Calculations with PBEsol, run in the unnamed code, provide the c-axis phonon-limited resistivity at 300 K, bulk modulus and lattice parameter c of the 7 crystals of space group P-3m1 below.

```
crystal   c-axis phonon-limited resistivity at 300 K (μΩ cm)  bulk modulus (GPa)   c (Å)
Ti3MoSi2                                                  48               174.5  5.2099
Ti3MoGe2                                                  46               166.5  5.2713
Ti3Cu2Mo                                                  41               158.4  5.2942
Ti3CN2                                                    14               289.1  7.3344
Sc2HfN3                                                   15               233.4  7.7556
Sc2ZrN3                                                   25               230.6  7.7864
Zr3CN2                                                    13               256.6  7.9456
```

No crystal here exceeds Ti3MoSi2 in c-axis phonon-limited resistivity at 300 K (48 μΩ cm), and none falls below Zr3CN2 (13 μΩ cm). Crystals with a higher c-axis phonon-limited resistivity at 300 K tend to have a smaller lattice parameter c, though not in every case. Sc2ZrN3 runs against this trend. Its c-axis phonon-limited resistivity at 300 K is higher than that of Ti3CN2 (25 μΩ cm against 14 μΩ cm), yet its lattice parameter c is larger (7.7864 Å against 7.3344 Å).